### Computed volume per atom and density of states near the Fermi level for crystals with the cubic Laves structure

All volume per atom and density of states near the Fermi level values for the 6 crystals with the cubic Laves structure below were calculated in GPAW at the SCAN level.

| crystal | volume per atom (Å³) | DOS within 0.2 eV of the Fermi level (states/eV per atom) |
|---|---|---|
| ScAl2 | 18.026 | 0.553 |
| CaGa2 | 20.348 | 0.431 |
| YAl2 | 20.172 | 0.527 |
| ZrZn2 | 16.219 | 1.228 |
| LuAl2 | 18.882 | 0.549 |
| CaIn2 | 26.311 | 0.459 |

Of all the crystals in the table, CaIn2 shows the largest volume per atom (26.311 Å³) and ZrZn2 the smallest (16.219 Å³). The volume per atom and the density of states near the Fermi level tend to move in opposite directions: where the volume per atom is larger, the density of states near the Fermi level is mostly lower. This is not without exceptions. CaIn2, whose volume per atom of 26.311 Å³ is larger than that of CaGa2 (20.348 Å³), has a density of states near the Fermi level of 0.459 states/eV per atom, which is higher than the 0.431 states/eV per atom of CaGa2.